We calculated the density, lattice parameter a and band gap of 8 crystals of space group P312 that contain oxygen with PBEsol, using VASP, and list them in the table.

| crystal | density (g/cm³) | a (Å) | band gap (eV) |
|---|---|---|---|
| Ti3GeO8 | 2.1 | 5.7953 | 3.5 |
| TiSnO4 | 2.6 | 5.8702 | 3.3 |
| SrMoSnO6 | 5.1 | 5.3369 | 2.0 |
| SrBiAsO6 | 6.0 | 5.2616 | 1.7 |
| InAg5AsO6 | 8.0 | 5.5653 | 0.0 |
| CaCrMoO6 | 4.3 | 5.0435 | 0.0 |
| Hf3O | 13.7 | 5.5234 | 0.0 |
| BaWMoO6 | 6.2 | 5.3408 | 0.0 |

Crystals with a larger band gap tend to have a lower density. Not every pair fits, however. Compared with CaCrMoO6, SrBiAsO6 has the larger band gap, 1.7 eV against 0.0 eV, and still its density of 6.0 g/cm³ is higher than the 4.3 g/cm³ of CaCrMoO6.

Calculations of this kind do not tell us whether all of these crystals can actually be made, and some of them exist only on paper.